**Calculated effective hole masses of crystals of space group P-4m2**

This table gives calculated values of the effective hole masses for 18 crystals of space group P-4m2. The calculations were carried out with GLLB-SC in GPAW 26.7.0. All structures had first been relaxed using PBEsol, and these calculations start from the relaxed geometries. The mean atomic mass is not a result of the calculations. It follows directly from the chemical formula.

```json
[
  {"crystal": "Si7Ge8Sn", "mean atomic mass (u)": 56.0, "hole mass (mₑ)": 0.163},
  {"crystal": "AlInAs2", "mean atomic mass (u)": 72.9, "hole mass (mₑ)": 0.173},
  {"crystal": "Ga2AsP", "mean atomic mass (u)": 61.3, "hole mass (mₑ)": 0.182},
  {"crystal": "GaAlAs2", "mean atomic mass (u)": 61.6, "hole mass (mₑ)": 0.203},
  {"crystal": "GaInP2", "mean atomic mass (u)": 61.6, "hole mass (mₑ)": 0.219},
  {"crystal": "Ga6AsP5", "mean atomic mass (u)": 54.0, "hole mass (mₑ)": 0.227},
  {"crystal": "CdHgS2", "mean atomic mass (u)": 94.3, "hole mass (mₑ)": 0.233},
  {"crystal": "AlBAs2", "mean atomic mass (u)": 46.9, "hole mass (mₑ)": 0.240},
  {"crystal": "GaAl3As4", "mean atomic mass (u)": 56.3, "hole mass (mₑ)": 0.245},
  {"crystal": "ZnHgS2", "mean atomic mass (u)": 82.5, "hole mass (mₑ)": 0.274},
  {"crystal": "MgZnCd2Te4", "mean atomic mass (u)": 103.1, "hole mass (mₑ)": 0.280},
  {"crystal": "AlInP2", "mean atomic mass (u)": 50.9, "hole mass (mₑ)": 0.299},
  {"crystal": "Cd2SeS", "mean atomic mass (u)": 84.0, "hole mass (mₑ)": 0.306},
  {"crystal": "Be2TeSe", "mean atomic mass (u)": 56.1, "hole mass (mₑ)": 0.328},
  {"crystal": "Al2AsP", "mean atomic mass (u)": 40.0, "hole mass (mₑ)": 0.335},
  {"crystal": "BeHgS2", "mean atomic mass (u)": 68.4, "hole mass (mₑ)": 0.390},
  {"crystal": "CdPbS2", "mean atomic mass (u)": 95.9, "hole mass (mₑ)": 0.862},
  {"crystal": "ScAlN2", "mean atomic mass (u)": 25.0, "hole mass (mₑ)": 2.305}
]
```

The effective hole mass ranges from 0.163 mₑ for Si7Ge8Sn to 2.305 mₑ for ScAlN2. For the crystals listed, the mean atomic mass and the effective hole mass appear to vary independently of each other.